# Net spin moment per atom, degree of spin polarisation near the Fermi level and Fermi velocity of crystals that contain titanium

We calculated the net spin moment per atom, degree of spin polarisation near the Fermi level and Fermi velocity of 11 crystals that contain titanium. The method was r2SCAN. The calculations ran in VASP 6.6.1. Before these calculations, all structures were relaxed with PBE.

```
crystal     structure  net moment per atom (μB)  degree of spin polarisation (%)  mean Fermi velocity (×10⁵ m/s)
TiCrN2         P4/mmm                     0.643                               17                            5.97
TiS       zinc blende                     0.592                               62                            2.47
TiIn          WC type                     0.558                               28                            3.64
TiSiSnC          Pmm2                     0.377                               34                            3.78
TiN           WC type                     0.374                               36                            2.96
TiGaCoNi         P4mm                     0.327                               27                            4.01
TiCoCuRu         P4mm                     0.310                               60                            2.44
KTiTeO           Pmm2                     0.262                               52                            2.12
TiCoCuPt         P4mm                     0.162                                4                            4.10
Ti2MnRu        P4/mmm                     0.140                               51                            4.78
TiCoNiAg         P4mm                     0.111                               18                            3.62
```

No crystal in the table has a degree of spin polarisation near the Fermi level above that of TiS, which is 62 %. No crystal has one below that of TiCoCuPt, which is 4 %. The Fermi velocity and the degree of spin polarisation near the Fermi level tend to move in opposite directions. There may be exceptions. The tendency does not hold for Ti2MnRu and TiCoNiAg. The Fermi velocity of Ti2MnRu is 4.78 ×10⁵ m/s, that of TiCoNiAg is 3.62 ×10⁵ m/s. The degree of spin polarisation near the Fermi level of Ti2MnRu is 51 %, that of TiCoNiAg is 18 %, so it is higher for Ti2MnRu.